Point defects in crystals that contain tungsten: gap between filled and empty levels, outward shift of the neighbours, defect formation energy and maximum shift of a host atom

The table below lists the gap between filled and empty levels, outward shift of the neighbours, defect formation energy and maximum shift of a host atom of 7 point defects in crystals that contain tungsten, all calculated with PBEsol in Quantum ESPRESSO 7.5.

| crystal | crystal structure | defect | gap between filled and empty levels (eV) | mean outward shift of neighbours (Å) | defect formation energy (eV) | max. shift of a host atom (Å) |
|---|---|---|---|---|---|---|
| WS2 | – | W vacancy, sheet, cell of 35 atoms | 0.207 | 0.03 | 7.06 | 0.06 |
| TiWAs2 | Imm2 | As vacancy (next to 2 Ti and 4 W), +1% biaxial strain in the (010) plane, cell of 35 atoms | 0.000 | 0.00 | 4.13 | 0.06 |
| HfWO4 | P2_1 | O vacancy (site 4 of 4), cell of 23 atoms | 0.046 | -0.05 | 5.63 | 0.07 |
| WMo2Si6 | C222 | W vacancy, cell of 35 atoms | 0.000 | -0.08 | 2.69 | 0.13 |
| WMoPb2O8 | I-4 | O vacancy (next to 1 W), cell of 23 atoms | 1.032 | -0.17 | 4.99 | 0.66 |
| WO3 | P-42_1m | W vacancy, cell of 31 atoms | 0.129 | -0.34 | 12.70 | 2.32 |
| WMoO6 | P4/n | W vacancy, cell of 31 atoms | 0.103 | -0.42 | 16.83 | 1.78 |

Comparing the columns, crystals with a larger outward shift of the neighbours mostly have a smaller maximum shift of a host atom. Compare the W vacancy in WO3 and the W vacancy in WMoO6. The W vacancy in WO3 has the larger outward shift of the neighbours, -0.34 Å against -0.42 Å. But its maximum shift of a host atom, 2.32 Å, is larger than the 1.78 Å of the W vacancy in WMoO6.

Each defect is neutral, and any atom added or removed is exchanged with its pure element.